Computed values of change in volume per atom and substitution energy for point defects in crystals that contain niobium

Calculations with PBEsol in GPAW 26.7.0 were carried out for 19 point defects in crystals that contain niobium, and the resulting change in volume per atom and substitution energy are tabulated below.

| crystal | crystal structure | defect | change in volume (%) | substitution energy (eV) |
|---|---|---|---|---|
| Ti2NbAl3 | P-3m1 | Ge-doped, cell of 36 atoms | -0.2 | -0.4 |
| NbSiC2 | P6_3mc | Al-doped, cell of 32 atoms | 0.8 | 0.0 |
| NbCu3Se4 | P-43m | Re-doped, cell of 32 atoms | -0.3 | 3.7 |
| TiNbAlC | P-6m2 | Hg-doped, cell of 32 atoms | 0.8 | 0.4 |
| NbAs | I4_1md | W-doped, cell of 36 atoms | -0.5 | 1.5 |
| NbGeSb | P4/nmm | Bi-doped, cell of 24 atoms | 0.8 | 0.7 |
| K2NbBiO6 | Fm-3m | W-doped, cell of 40 atoms | 0.7 | -6.2 |
| Ti3NbAl2C2 | P3m1 | Hf-doped, cell of 32 atoms | 1.0 | 0.1 |
| TaNb5C6 | R32 | S-doped, cell of 24 atoms | 3.4 | 0.6 |
| TaNbCo4 | F-43m | Hf-doped, cell of 24 atoms | 0.8 | -0.4 |
| TaNb3As2P2 | Cm | Ti-doped, cell of 24 atoms | -0.3 | 0.0 |
| NbAlRu2 | Heusler | Hg-doped, cell of 32 atoms | 1.2 | 2.7 |
| NbSi3C4 | P3m1 | V-doped, cell of 32 atoms | -1.4 | -0.4 |
| Ta2NbWC4 | P3m1 | Zr-doped, cell of 32 atoms | 0.8 | -0.3 |
| HfNbAlC | P-3m1 | Zr-doped, cell of 32 atoms | 0.2 | 0.0 |
| TiNbAl6 | P4/mmm | Cd-doped, cell of 32 atoms | 1.3 | 1.3 |
| Nb6BiSb | Pm-3 | Cd-doped, cell of 32 atoms | 0.2 | 2.4 |
| NbAl5 | R-3c | Zn-doped, cell of 36 atoms | -0.1 | 0.5 |
| TiNb3Al2C2 | P3m1 | Ge-doped, cell of 32 atoms | -0.4 | -0.3 |

For the crystals listed here, the change in volume per atom cannot be predicted from the substitution energy in any clear way. Neutral defects are considered, and the energies are referred to the pure elements as the source and sink of atoms.